We calculated the minimum direct gaps of 11 crystals that contain tungsten. The method was LDA, and the program was Quantum ESPRESSO 7.5. The results fill the table below. The crystal structures were relaxed beforehand with a different method, r2SCAN+rVV10. The mean atomic mass is not a calculated result. It follows directly from each formula.

| crystal | structure | minimum direct gap (eV) | mean atomic mass (u) |
|---|---|---|---|
| W3Te5O | Cm | 0.881 | 134 |
| WMo3Te8 | Imm2 | 0.940 | 124 |
| WTe2 | P6_3/mmc | 0.949 | 146 |
| W3Te5S | Cm | 1.003 | 136 |
| W3Te5Se | Cm | 1.010 | 141 |
| WMo3Se8 | Pmm2 | 1.154 | 92 |
| W2MoO6 | P3m1 | 1.161 | 62 |
| W2MoS6 | P3m1 | 1.503 | 73 |
| WMo3S8 | Imm2 | 1.535 | 61 |
| WS2 | P6_3/mmc | 1.738 | 83 |
| WS2 | R3m | 1.818 | 83 |

At the top for minimum direct gap stands WS2 (R3m), with 1.818 eV. At the bottom stands W3Te5O, with 0.881 eV. There is a clear trend. A higher mean atomic mass tends to come with a smaller minimum direct gap. A few crystals may break it. The tendency does not hold for W3Te5Se and WMo3Te8. With 141 u against 124 u, W3Te5Se has the higher mean atomic mass, but with 1.010 eV against 0.940 eV, its minimum direct gap is larger. On average, the minimum direct gap is 0.957 eV for the 5 crystals that contain tellurium, and 1.485 eV for the others.